### Crystals of space group Amm2: formation energy and volume per atom

Here are 8 crystals of space group Amm2. Their formation energy and volume per atom were calculated with PW91 in SIESTA 5.4.2.

```
crystal     formation energy (eV/atom)  volume per atom (Å³)
AlInBi2                         0.0909                  29.1
Na4Au2CS                       -0.1781                  20.3
Ag2AuSn                        -0.0400                  19.8
TiTaAl4                        -0.3045                  16.4
TiAl4Mo                        -0.3073                  15.8
HfTiNb2Si8                     -0.4414                  15.4
CaTi2PbSO5                     -2.5979                  15.1
BaTiO3                         -3.3130                  13.4
```

At 29.1 Å³, the volume per atom of AlInBi2 is the largest here. The volume per atom of BaTiO3, 13.4 Å³, is the smallest. Where the volume per atom is larger, the formation energy is mostly higher as well. One exception is Na4Au2CS. Its volume per atom is larger than that of Ag2AuSn (20.3 Å³ vs 19.8 Å³), but its formation energy is lower (-0.1781 eV/atom vs -0.0400 eV/atom).

Calculations like these don't show whether all of these crystals can be made, and some exist only on paper.